This table gives calculated values, not measured ones: the maximum atomic spin moments of 7 crystals of space group Amm2, obtained with LDA in CP2K. All calculations use structures relaxed beforehand with PBEsol. The mean atomic mass in the table follows from the formula and is not a calculated result.

| crystal | max. spin moment of an atom (μB) | mean atomic mass (u) |
|---|---|---|
| FeNiB2 | 1.07 | 34 |
| FeCoB2 | 1.00 | 34 |
| Cr2TeSe | 3.64 | 78 |
| VMnAl2B2 | 1.09 | 30 |
| Fe4Ge7Sn | 1.46 | 71 |
| Mn2SeSO8 | 4.77 | 29 |
| VMnB2 | 1.61 | 32 |

The maximum atomic spin moment does not follow the mean atomic mass in any clear way here. Among the 4 crystals that contain boron, the mean maximum atomic spin moment is 1.19 μB, against 3.29 μB for all other entries.